We calculated the net spin moment per atom, band gap on the k-point mesh and formation energy of 11 crystals of space group C2/m with PBE+U. The calculations used VASP. The table gives the results. Gaps under 0.1 eV are given as zero.

| crystal | net moment per atom (μB) | gap on the k-point mesh (eV) | formation energy (eV/atom) |
|---|---|---|---|
| Gd3CoNi | 4.44 | 0.0 | -0.216 |
| Sr2Mn7Hg3O14 | 1.04 | 0.0 | -1.794 |
| Fe2Ge2O7 | 0.00 | 2.7 | -1.888 |
| Cr4Cd2O9F2 | 0.47 | 0.0 | -1.924 |
| VMn6SbO12 | 1.30 | 0.0 | -1.943 |
| V2CrFeO8 | 0.17 | 2.0 | -2.203 |
| Sr2Mn3O5 | 0.00 | 0.9 | -2.353 |
| Cs2TiFe3F12 | 0.22 | 1.2 | -3.066 |
| Li6V2CrF18 | 0.15 | 0.9 | -3.073 |
| Cs2ZrFe3F12 | 0.22 | 3.2 | -3.148 |
| Zr2MnTlF11 | 0.33 | 4.1 | -3.612 |

- A trend links the two properties. When the band gap on the k-point mesh is larger, the formation energy is usually lower.
- An exception is Fe2Ge2O7. Its band gap on the k-point mesh of 2.7 eV is larger than the 0.9 eV of Sr2Mn3O5. Its formation energy of -1.888 eV/atom is higher than the -2.353 eV/atom of Sr2Mn3O5.
- Likewise, V2CrFeO8 has a larger band gap on the k-point mesh than Li6V2CrF18 (2.0 eV vs. 0.9 eV) but a higher formation energy (-2.203 eV/atom vs. -3.073 eV/atom).
- On average, the formation energy is -2.965 eV/atom for the 5 crystals that contain fluorine. For the rest, it is -1.733 eV/atom.
- The highest formation energy in the table belongs to Gd3CoNi (-0.216 eV/atom). The lowest formation energy belongs to Zr2MnTlF11 (-3.612 eV/atom).